We calculated the distance to the site's neighbours and change in volume per atom for 13 point defects in crystals that contain aluminium with r2SCAN in GPAW. The results are given in the table.

```
crystal      crystal structure                      defect  mean distance to neighbours (Å)  change in volume (%)
Al6O                      R-3m                      25% Cl                           2.7709                  −0.7
Ti2TaAlC2               P6_3mc                      25% Nb                           2.1461                   0.1
Al2BP3                    P3m1  Si-doped, cell of 24 atoms                           2.2410                  −1.6
AlGa7Pt4                 P-43m  Cd-doped, cell of 48 atoms                           2.7273                   0.7
GaAlAs2                   P3m1                    8.33% Ge                           2.5218                   0.4
AlInAs2                  P-3m1  Cd-doped, cell of 36 atoms                           2.7805                   1.2
AlIn2As3                 I-4m2                    16.7% Te                           2.8491                   6.5
AlN                  rock salt                     12.5% C                           2.0399                   2.1
Al2GaAs3                  P3m1                    11.1% Si                           2.4113                  −0.1
AlGa4Sb5                  Imm2                      25% Ge                           2.7260                   2.3
LiAl                     Fd-3m                    3.12% Zn                           2.6700                  −0.6
Ti3Nb3Al2C4               P3m1                    16.7% Sc                           2.1993                   1.8
Al6SbAs4P                 C222                    12.5% Te                           2.7039                   1.8
```

The change in volume per atom was largest for AlIn2As3 with 16.7% Te and smallest for Si-doped Al2BP3, with values of 6.5 % and −1.6 %. Knowing the change in volume per atom of a crystal in this set did not tell us much about its distance to the site's neighbours.